Calculated formation energy, lattice parameter a and density for crystals of space group P6/mmm that contain platinum

This page collects calculated values of formation energy, lattice parameter a and density for 7 crystals of space group P6/mmm that contain platinum. All calculations were carried out in MACE with MACE-MPA-0.

| crystal | formation energy (eV/atom) | a (Å) | density (g/cm³) |
|---|---|---|---|
| LaPt5 | -0.769 | 5.47 | 16.154 |
| YPt5 | -0.682 | 5.35 | 15.987 |
| ScPt5 | -0.500 | 5.24 | 15.780 |
| BaSrPt10 | -0.513 | 5.58 | 15.379 |
| SrPt5 | -0.545 | 5.52 | 15.321 |
| CaPt5 | -0.532 | 5.42 | 15.077 |
| ZrPt6Si6 | -0.428 | 5.46 | 11.731 |

There is a general tendency for the formation energy to decrease as the density increases, with some departures from it. One departure concerns ScPt5 and SrPt5. The density is 15.780 g/cm³ for ScPt5 and 15.321 g/cm³ for SrPt5, while the formation energy is -0.500 eV/atom and -0.545 eV/atom respectively, so the formation energy of ScPt5 is higher despite the higher density. Among the crystals listed, LaPt5 has the highest density, at 16.154 g/cm³, while ZrPt6Si6 has the lowest, at 11.731 g/cm³.